**Computed density of states near the Fermi level, elastic constant C12 and volume per atom across crystals of two elements**

This table gathers calculated values of density of states near the Fermi level, elastic constant C12 and volume per atom for 10 crystals of two elements. The calculations used PBE+D3 and were run in CP2K.

```
crystal             DOS within 0.2 eV of the Fermi level (states/eV per atom)  C12 (GPa)  volume per atom (Å³)
SiPb3 (P3m1)                                                            0.341      20.18                  36.8
BaHg (CsCl type)                                                        0.702      18.90                  35.6
SrTl (CsCl type)                                                        0.575      17.98                  34.1
SrCd (CsCl type)                                                        0.707      16.44                  33.2
GaBi (zinc blende)                                                      0.107      31.39                  32.9
LaBi3 (Cu3Au type)                                                      0.559      52.77                  31.3
LaPb3 (Cu3Au type)                                                      0.625      40.66                  30.0
LaHg (CsCl type)                                                        1.367      49.23                  29.0
Li3In (Fm-3m)                                                           0.389      20.93                  17.8
RbC8 (P6/mmm)                                                           0.237      77.17                  13.7
```

The elastic constant C12 and the volume per atom broadly move in opposite directions: where the elastic constant C12 is higher, the volume per atom is mostly smaller. For SiPb3 and SrCd the pattern is reversed: SiPb3 leads in elastic constant C12 (20.18 GPa against 16.44 GPa), yet its volume per atom is larger (36.8 Å³ against 33.2 Å³). Likewise, LaBi3 combines a higher elastic constant C12 than Li3In (52.77 GPa compared with 20.93 GPa) with a volume per atom that is larger (31.3 Å³ compared with 17.8 Å³). On average, the elastic constant C12 is 47.55 GPa for the 3 crystals that contain lanthanum and 29.00 GPa for the others. RbC8 shows the highest elastic constant C12 in the table, at 77.17 GPa, while SrCd shows the lowest, at 16.44 GPa.